# Elastic constant C12, elastic constant C33 and density for a set of crystals that contain sulfur

The table lists the elastic constant C12, elastic constant C33 and density of 11 crystals that contain sulfur, calculated with r2SCAN+rVV10 in the unnamed plane-wave code.

```
crystal    structure  C12 (GPa)  C33 (GPa)  density (g/cm³)
Cu2SeS         P-6m2      108.4      136.8            6.345
ZrWTe2S2       P-6m2       77.9       48.1            7.266
Mo2TeSeS2        R3m       47.8       47.7            6.293
WMoTe2S2       P-6m2       55.5       47.6            7.702
MoSeS            R3m       53.6       45.0            5.944
ZrSeS           P3m1       26.7       36.7            4.619
In2SeS         P-3m1       25.9       35.9            5.061
CrCu2S4        P-42m       18.1       34.3            3.674
InGe2BiS5       P3m1       53.6       33.2            5.145
Ga3InSe3S       P3m1       28.0       33.2            4.948
SiPbS4         P-4m2        0.4       28.0            4.222
```

Cu2SeS shows the highest elastic constant C12, 108.4 GPa, while SiPbS4 shows the lowest elastic constant C12, 0.4 GPa. Crystals with a higher density tend to have a higher elastic constant C12. The tendency does not hold for WMoTe2S2 and Cu2SeS. The density of WMoTe2S2 is higher, 7.702 g/cm³ against 6.345 g/cm³, but its elastic constant C12, 55.5 GPa, is lower than that of Cu2SeS, 108.4 GPa. Cu2SeS and Mo2TeSeS2 have nearly the same density (6.345 g/cm³ and 6.293 g/cm³), but their elastic constant C12 differs clearly: 108.4 GPa against 47.8 GPa.